Crystals that contain yttrium: band gap and density

Here are 10 crystals that contain yttrium. We calculated their band gap and density with AM05, using SIESTA.

```
crystal           band gap (eV)  density (g/cm³)
CsYCdSe3 (Cmcm)            2.24             4.98
YAlN2 (P4/mmm)             0.42             4.98
Y2Al3N5 (R-3m)             0.50             5.08
YGaN2 (P3m1)               1.40             5.27
YAlO3 (R-3c)               5.02             5.37
LaYNb2O8 (I-4)             3.83             5.74
Y2Sc2InN5 (R3m)            0.51             5.88
LaYN2 (P4/mmm)             0.00             6.44
YScTa2O8 (P2)              4.10             7.18
YCdAu2 (Heusler)           0.00            12.39
```

Compare the band gap with the density. There's no clear pattern in this table.

Measured band gaps are usually larger than those from AM05.